The following table gives the density, band gap and mean nearest-neighbour distance for 10 crystals of four elements. The values are results of SCAN calculations run in VASP 6.6.1. Unlike the other columns, the mean atomic mass is derived from the formula alone and not from the calculations.

| crystal | structure | mean atomic mass (u) | density (g/cm³) | band gap (eV) | mean nearest-neighbour distance (Å) |
|---|---|---|---|---|---|
| Sr2HfTiO6 | P4/mmm | 49.76 | 6.42 | 2.24 | 2.1351 |
| ZrPtRuSi2 | I-4m2 | 88.71 | 9.65 | 0.00 | 2.4654 |
| SrAlSiH | P3m1 | 35.92 | 3.13 | 0.86 | 2.1084 |
| AlGa2In3Sb6 | P31m | 103.45 | 5.40 | 0.00 | 2.7042 |
| Ca2TiNbO6 | P4/mmm | 31.69 | 4.34 | 0.00 | 2.0952 |
| Al2GaInP4 | Pm | 45.30 | 3.49 | 1.60 | 2.3789 |
| Sc2AlInO6 | R3 | 32.77 | 4.94 | 4.54 | 1.9787 |
| Ag2PbAsI | P3m1 | 124.95 | 7.51 | 0.62 | 2.7297 |
| AlInSbAs | Pmm2 | 84.62 | 4.94 | 0.39 | 2.5826 |
| Ca2Mg4Se3S3 | P2/m | 42.54 | 3.42 | 3.08 | 2.7092 |

The mean nearest-neighbour distance ranges from 1.9787 Å for Sc2AlInO6 to 2.7297 Å for Ag2PbAsI. The mean nearest-neighbour distance and the mean atomic mass show a broad tendency to go together. Crystals with a larger mean nearest-neighbour distance mostly also have a higher mean atomic mass. A counterexample is provided by Ca2Mg4Se3S3 and ZrPtRuSi2. The former has the larger mean nearest-neighbour distance, 2.7092 Å as opposed to 2.4654 Å, but the lower mean atomic mass, 42.54 u as opposed to 88.71 u.